FLEUR calculations with PBE provided the densities of states near the Fermi level of the 12 crystals of space group P3m1 in the table. The structures used here had been relaxed previously with a separate method, r2SCAN. The column of mean atomic mass depends only on the formula of each crystal, not on the calculations.

| crystal | mean atomic mass (u) | DOS within 0.2 eV of the Fermi level (states/eV per atom) |
|---|---|---|
| InAuPd2Sn | 129 | 0.404 |
| Si5Pb | 58 | 0.133 |
| TaNbWC3 | 82 | 0.413 |
| TiTaNbN3 | 61 | 0.431 |
| AlW | 105 | 0.663 |
| Ti2AlRu | 56 | 0.826 |
| AuPd2SnSb | 130 | 0.396 |
| La2InAu2Ge | 143 | 0.619 |
| TiW | 116 | 1.335 |
| CuAgAuSn | 122 | 0.391 |
| TiWC | 81 | 0.317 |
| MgAl2GeC | 33 | 0.164 |

In this table the density of states near the Fermi level and the mean atomic mass show no clear relation. Among the crystals, the 4 that contain titanium average 0.727 states/eV per atom in density of states near the Fermi level, against 0.398 states/eV per atom for the remainder. Of the crystals listed, TiW has the highest density of states near the Fermi level (1.335 states/eV per atom) and Si5Pb the lowest (0.133 states/eV per atom).